# Results for crystals that contain bromine, band gap and density

Here are calculated values for 10 crystals that contain bromine, covering band gap and density, obtained with r2SCAN+D3(BJ) using VASP. The mean atomic mass given in the table is derived from the formula alone.

```
crystal                     mean atomic mass (u)  band gap (eV)  density (g/cm³)
CsCaBr3 (cubic perovskite)                  82.5          5.241             3.75
Cu2SeBr2 (Pmmm)                             73.2          0.000             4.60
Be2BrCl3 (Cm)                               34.0          6.653             2.46
Sr2CuBr2O2 (I4/mmm)                         61.5          0.000             5.25
HgBr2 (R-3m)                               120.1          1.966             6.69
SBr (Aea2)                                  56.0          2.172             3.20
HBr (P6_3/mmc)                              40.5          1.443             3.85
ZrBr4 (P2/c)                                82.2          3.136             4.19
RuBr3 (P6_3/mcm)                            85.2          0.000             5.40
SbSBr (Pnma)                                77.9          1.963             4.83
```

Of all the entries, HgBr2 shows the highest density (6.69 g/cm³) and Be2BrCl3 the lowest (2.46 g/cm³). There is a general tendency for the mean atomic mass to be higher where the density is higher, with some exceptions. This does not hold for Sr2CuBr2O2 and CsCaBr3: the density of Sr2CuBr2O2 is higher (5.25 g/cm³ compared with 3.75 g/cm³), but its mean atomic mass is lower, 61.5 u against 82.5 u. What makes CsCaBr3 the less dense crystal, despite its heavier atoms, is its volume per atom of 36.52 Å³, compared with 19.46 Å³ for Sr2CuBr2O2. Since density is mean atomic mass over volume per atom, the larger volume is the reason.